Computed defect formation energy, outward shift of the neighbours and maximum shift of a host atom of point defects in crystals that contain platinum

The values of defect formation energy, outward shift of the neighbours and maximum shift of a host atom shown here for 10 point defects in crystals that contain platinum come from MACE-MPA-0+D3(BJ) calculations carried out in MACE 0.3.16.

| crystal | crystal structure | defect | defect formation energy (eV) | mean outward shift of neighbours (Å) | max. shift of a host atom (Å) |
|---|---|---|---|---|---|
| PtSnS4 | P3m1 | Pt vacancy, cell of 23 atoms | 3.87 | -0.2 | 0.885 |
| Pt2SnSe3S3 | P3m1 | Pt vacancy (next to 6 S), cell of 35 atoms | 3.54 | 0.1 | 0.272 |
| TiPtSi | Pnma | Ti vacancy, cell of 23 atoms | 3.44 | 0.0 | 0.106 |
| HfPtSi | half-Heusler | Si vacancy, cell of 23 atoms | 3.36 | 0.0 | 0.040 |
| HfPtS4 | C2/m | Pt vacancy, cell of 35 atoms | 2.80 | 0.1 | 0.324 |
| TiPtSn | half-Heusler | Pt-on-Ti antisite, cell of 24 atoms | 2.24 | 0.1 | 0.075 |
| Hf2Pt2SeS7 | Cm | S vacancy (site 3 of 7), cell of 23 atoms | 1.98 | 0.2 | 0.564 |
| PtO2 | Pnnm | Pt vacancy, cell of 23 atoms | 1.66 | 0.0 | 0.097 |
| PtSnSe2S2 | P3m1 | Sn-on-S antisite (site 1 of 2), cell of 24 atoms | 1.66 | -0.1 | 0.157 |
| Rb2PtI6 | Fm-3m | I vacancy, cell of 35 atoms | 1.53 | 0.0 | 0.216 |

Knowing the defect formation energy of a crystal in this table tells one little about its maximum shift of a host atom. The defect formation energy ranges from 1.53 eV for the I vacancy in Rb2PtI6 up to 3.87 eV for the Pt vacancy in PtSnS4.